I ran PBE calculations in Quantum ESPRESSO for 9 crystals that contain gallium, and the table gives their mean nearest-neighbour distance, formation energy and density.

\begin{tabular}{lrrrr}
\hline
crystal & structure & mean nearest-neighbour distance (Å) & formation energy (eV/atom) & density (g/cm³) \\
\hline
GaIn3Se6 & R3 & 2.665 & -0.441 & 5.8 \\
Ga2In2SbAs2P & C2 & 2.513 & -0.243 & 5.1 \\
GaInS3 & R3c & 2.437 & -0.502 & 4.5 \\
Ga3SbP2 & P3m1 & 2.426 & -0.264 & 4.6 \\
Ga4BAs5 & R3m & 2.377 & -0.158 & 5.0 \\
Al2GaInAs2N2 & Cmm2 & 2.125 & -0.267 & 4.9 \\
YGaN2 & I4\_1/amd & 2.058 & -0.773 & 6.1 \\
GaFe2N3 & Imm2 & 1.857 & -0.011 & 6.0 \\
YGaH2O4 & Pm & 1.436 & -1.993 & 4.7 \\
\hline
\end{tabular}

The density is highest for YGaN2 (6.1 g/cm³) and lowest for GaInS3 (4.5 g/cm³). Knowing the density of a crystal in this set says little about its formation energy.